**Crystals of space group Cc: mean nearest-neighbour distance and effective hole mass**

Calculations with PBE in VASP 6.6.1 gave mean nearest-neighbour distance and effective hole mass for 15 crystals of space group Cc, as tabulated below.

| crystal | mean nearest-neighbour distance (Å) | hole mass (mₑ) |
|---|---|---|
| Mg2VAlO6 | 1.80 | 3.011 |
| Mg2TiGeO6 | 1.83 | 3.886 |
| YMg2VO6 | 1.91 | 5.422 |
| AlGa2N3 | 1.92 | 0.467 |
| NbSbO5 | 1.92 | 3.500 |
| AlGaInN3 | 1.96 | 0.443 |
| B3SbP2 | 2.01 | 0.296 |
| HfAu2S3 | 2.34 | 1.102 |
| Au2PbS3 | 2.38 | 0.394 |
| Al3AsP2 | 2.40 | 0.312 |
| Si2Ge3Sn | 2.46 | 0.074 |
| LiAsSe2 | 2.50 | 0.662 |
| Ga2Te3 | 2.64 | 0.202 |
| Cd3TeSeS | 2.64 | 0.165 |
| ScInTe3 | 2.83 | 0.768 |

In most pairs of crystals, the one with the larger effective hole mass has the smaller mean nearest-neighbour distance. ScInTe3 and B3SbP2 do not fit this pattern. Effective hole mass is larger for ScInTe3 (0.768 mₑ against 0.296 mₑ), while its mean nearest-neighbour distance is larger (2.83 Å against 2.01 Å). ScInTe3 has the largest mean nearest-neighbour distance, 2.83 Å, and Mg2VAlO6 the smallest, 1.80 Å.